Calculated elastic constant C11, lattice parameter a, elastic constant C12 and shear modulus of crystals with the cubic perovskite structure

This report covers 14 crystals with the cubic perovskite structure. Their elastic constant C11, lattice parameter a, elastic constant C12 and shear modulus were obtained from CHGNet 0.3.0 calculations carried out in the chgnet package and are given in the following table.

| crystal | C11 (GPa) | a (Å) | C12 (GPa) | shear modulus (GPa) |
|---|---|---|---|---|
| CaSnO3 | 328 | 4.067 | 114 | 70.51 |
| BaZrO3 | 282 | 4.255 | 83 | 69.09 |
| SrSnO3 | 280 | 4.114 | 98 | 68.88 |
| SnPbO3 | 229 | 4.127 | 90 | 55.52 |
| SrNbO3 | 282 | 4.088 | 100 | 54.17 |
| BaSnO3 | 210 | 4.188 | 74 | 53.75 |
| MgSnO3 | 311 | 4.029 | 142 | 51.48 |
| BaNbO3 | 231 | 4.153 | 93 | 49.30 |
| BaTaO3 | 224 | 4.132 | 101 | 45.52 |
| MgVO3 | 228 | 3.799 | 161 | 44.81 |
| SrRuO3 | 224 | 3.983 | 121 | 44.34 |
| PbZrO3 | 268 | 4.211 | 127 | 41.22 |
| CsGeCl3 | 59 | 5.354 | 17 | 10.52 |
| CsGeBr3 | 28 | 5.600 | 17 | 6.01 |

Among all entries, the lattice parameter a is largest for CsGeBr3, with 5.600 Å, and smallest for MgVO3, with 3.799 Å. The table shows a tendency for the elastic constant C12 to decrease as the lattice parameter a increases, though not without exceptions. This does not hold for PbZrO3 and SrSnO3. The lattice parameter a is 4.211 Å for PbZrO3 and 4.114 Å for SrSnO3, while the elastic constant C12 is 127 GPa and 98 GPa, so the elastic constant C12 of PbZrO3 is higher. In the series MgSnO3 4.029 Å, CaSnO3 4.067 Å, SrSnO3 4.114 Å, BaSnO3 4.188 Å, only one element changes, moving down a single group of the periodic table, and the lattice parameter a rises at each step.